**Computed values of degree of spin polarisation near the Fermi level and maximum atomic spin moment: crystals that contain vanadium**

Calculations with PBEsol in Quantum ESPRESSO 7.5 gave the degree of spin polarisation near the Fermi level and maximum atomic spin moment shown here for 9 crystals that contain vanadium.

| crystal | degree of spin polarisation (%) | max. spin moment of an atom (μB) |
|---|---|---|
| VCrO3 (R3c) | 100 | 2.0 |
| NaVSe2 (R-3m) | 100 | 1.8 |
| V2MnRuO6 (R3) | 94 | 3.3 |
| VTl2CS (P-6m2) | 64 | 0.7 |
| ZrVIrSi2 (I-4m2) | 41 | 1.4 |
| VPd4Ge (P-6m2) | 39 | 1.3 |
| ZrVTe8 (P422) | 18 | 0.6 |
| VCo2Si (Heusler) | 14 | 1.0 |
| ZrVNiSi2 (I-4m2) | 11 | 0.3 |

Mean degree of spin polarisation near the Fermi level: 22 % for the 3 crystals that contain silicon, 69 % for the rest. The table shows a tendency for the maximum atomic spin moment to be larger in crystals whose degree of spin polarisation near the Fermi level is higher. An exception is VTl2CS: its degree of spin polarisation near the Fermi level is higher than that of VPd4Ge (64 % against 39 %), but its maximum atomic spin moment is smaller (0.7 μB against 1.3 μB).